## Crystals that contain selenium, computed density and band gap

Calculations with optB88-vdW in VASP were carried out for 8 crystals that contain selenium. The table gives the resulting density and band gap.

```
crystal,density (g/cm³),band gap (eV)
CaSe (rock salt),3.80,2.1
BSe (R-3m),4.49,1.9
GeSb2Te2Se2 (Pmm2),5.62,0.0
InSe (rock salt),6.20,0.0
HfSeS (P3m1),6.70,0.7
TaInSe4 (P-6m2),6.98,0.0
HfSe2 (P6_3/mmc),7.30,0.0
Hg2SeS (Cm),7.40,0.0
```

The density ranges from 3.80 g/cm³ for CaSe to 7.40 g/cm³ for Hg2SeS. In most cases, a crystal with a larger band gap has a lower density. The tendency does not hold for HfSeS and GeSb2Te2Se2. Although the band gap of HfSeS is larger (0.7 eV, compared with 0.0 eV), its density of 6.70 g/cm³ is higher than the 5.62 g/cm³ of GeSb2Te2Se2.